### Results for films that contain barium: electron affinity, ionisation energy and band gap

For 13 films that contain barium, the electron affinity, ionisation energy and band gap were calculated with PBEsol, using the unnamed code, and are collected in the table below.

```
crystal            crystal structure                     film  electron affinity (eV)  ionisation energy (eV)  band gap (eV)
BaCl2(10-10)                   P-62m                   13.8 Å                    2.23                     6.9            4.6
Ba2ZrO4(100)                  I4/mmm                    4.2 Å                    1.05                     3.9            2.9
Ba3Lu2O6(101)                 I4/mmm                    8.4 Å                    1.44                     4.2            2.7
Ba2Sn3O8(110)                   C2/m                   11.4 Å                    2.98                     5.0            2.0
BaO(001)                   rock salt                    5.5 Å                    1.04                     3.0            2.0
Ba2Cu2O3(100)                      –  13 Å, Ba at the surface                    1.72                     3.4            1.7
Ba6Sr5Ca4S15(100)                  –  11 Å, Ca at the surface                    2.75                     4.3            1.5
BaAgSeF(100)                  P4/nmm                    6.5 Å                    2.41                     3.5            1.1
Ba2HfSe4(100)                 I4/mmm                    7.7 Å                    3.47                     4.3            0.8
BaAgBi(11-20)               P6_3/mmc                    4.9 Å                    2.89                     3.7            0.8
BaNiO3(11-20)                 P6_3mc                   11.2 Å                    4.08                     4.7            0.6
Ba2CuP2O8(001)                  C2/m                   19.8 Å                    4.60                     5.0            0.4
BaRu2O6(11-20)                 P-31m                    5.3 Å                    4.69                     5.1            0.4
```

- Crystals with a larger electron affinity tend to have a higher ionisation energy as well, though not without exception.
- The trend does not hold for Ba2HfSe4(100) and BaCl2(10-10). Although Ba2HfSe4(100) has the larger electron affinity, 3.47 eV compared with 2.23 eV, its ionisation energy of 4.3 eV is lower than that of BaCl2(10-10), 6.9 eV.
- With 6.9 eV, the ionisation energy of BaCl2(10-10) is the highest in the table. The ionisation energy of BaO(001), 3.0 eV, is the lowest.